Elastic constant C33, Young's modulus and minimum optical phonon frequency for a set of crystals that contain lead

For 7 crystals that contain lead I computed elastic constant C33, Young's modulus and minimum optical phonon frequency at the SevenNet-l3i5 level in SevenNet. The table gives the values.

| crystal | structure | C33 (GPa) | Young's modulus (GPa) | min. optical phonon at Γ (cm⁻¹) |
|---|---|---|---|---|
| Si2Sn3Pb3 | P3m1 | 63.2 | 24.6 | 17.9 |
| MgCdPb2As4 | I-4 | 65.0 | 35.2 | 43.9 |
| CdPbSb4O12 | P-31m | 102.1 | 111.0 | 58.0 |
| SnPb4Se5 | I4/mmm | 103.7 | 55.5 | -57.5 |
| Ba3TaPb2O9 | P4/mmm | 162.7 | 148.9 | -224.4 |
| LaRu3Pb2 | P6/mmm | 184.8 | 74.8 | -113.2 |
| SrHf2PbO6 | P4/mmm | 326.8 | 223.1 | -91.5 |

The largest value of minimum optical phonon frequency in this set, 58.0 cm⁻¹, is that of CdPbSb4O12. The smallest, -224.4 cm⁻¹, is that of Ba3TaPb2O9. On the whole, a higher elastic constant C33 goes with a lower minimum optical phonon frequency in this table.

CdPbSb4O12 and Si2Sn3Pb3 are an exception. CdPbSb4O12 has the higher elastic constant C33 (102.1 GPa against 63.2 GPa). Yet its minimum optical phonon frequency is higher, at 58.0 cm⁻¹ against 17.9 cm⁻¹. Likewise, SrHf2PbO6 does not follow the tendency when compared with Ba3TaPb2O9. With 326.8 GPa it has the higher elastic constant C33 (against 162.7 GPa for Ba3TaPb2O9), while its minimum optical phonon frequency is higher than that of Ba3TaPb2O9, at -91.5 cm⁻¹ versus -224.4 cm⁻¹. The elastic constant C33 hardly separates CdPbSb4O12 from SnPb4Se5 (102.1 GPa against 103.7 GPa). The minimum optical phonon frequency, however, does: 58.0 cm⁻¹ for CdPbSb4O12, -57.5 cm⁻¹ for SnPb4Se5. In the phonon table, I list imaginary frequencies as negative numbers. Wherever one appears, the structure is not stable in this form.